## Transverse speed of sound, formation energy, bulk modulus and density of crystals of space group C2/m that contain ruthenium

The table below lists the transverse speed of sound, formation energy, bulk modulus and density of 18 crystals of space group C2/m that contain ruthenium. All values were calculated with PET-OMat-S in UPET 0.3.1.

```
crystal     transverse speed of sound (km/s)  formation energy (eV/atom)  bulk modulus (GPa)  density (g/cm³)
Sr3Ru2S7                               2.117                     -1.0071                  62             4.35
Ni3RuSi8                               2.855                     -0.3646                 158             5.04
Co2NiRuSi8                             3.051                     -0.3892                 155             5.11
Co3RuSi8                               3.077                     -0.3867                 157             5.12
Co4RuSi10                              3.432                     -0.4074                 157             5.18
Ru3OsP8                                4.394                     -0.5965                 193             6.93
Al5Co2Ru3                              3.855                     -0.6279                 186             7.18
Ni7RuSi4                               3.089                     -0.4958                 206             7.65
Ru2W3Si10                              3.801                     -0.3021                 194             8.45
RuOs3P8                                3.902                     -0.5471                 201             8.53
Ru3OsAs8                               3.400                     -0.3184                 156             8.77
FeRu5Sn6                               2.669                     -0.0495                 131             8.89
Al3NiPtRu                              2.785                     -0.7929                 179             8.98
Ru3OsSb8                               2.767                     -0.1658                 118             9.28
Cu3Ru                                  2.507                      0.1983                 171             9.69
CoNi2Ru                                3.203                      0.1286                 200             9.91
Co2RhRu                                3.382                      0.1389                 180            10.68
Rh2Ru5                                 3.747                      0.0663                 281            12.16
```

On the whole, the transverse speed of sound tends to be higher where the bulk modulus is higher. An exception is Ni7RuSi4: its bulk modulus is higher than that of Al5Co2Ru3 (206 GPa against 186 GPa), yet its transverse speed of sound is lower (3.089 km/s against 3.855 km/s).

A mean transverse speed of sound of 3.616 km/s is found for the 4 crystals that contain osmium, while the other crystals have a mean of 3.112 km/s. Ru3OsP8 has the highest transverse speed of sound in the table (4.394 km/s), while the lowest transverse speed of sound belongs to Sr3Ru2S7 (2.117 km/s).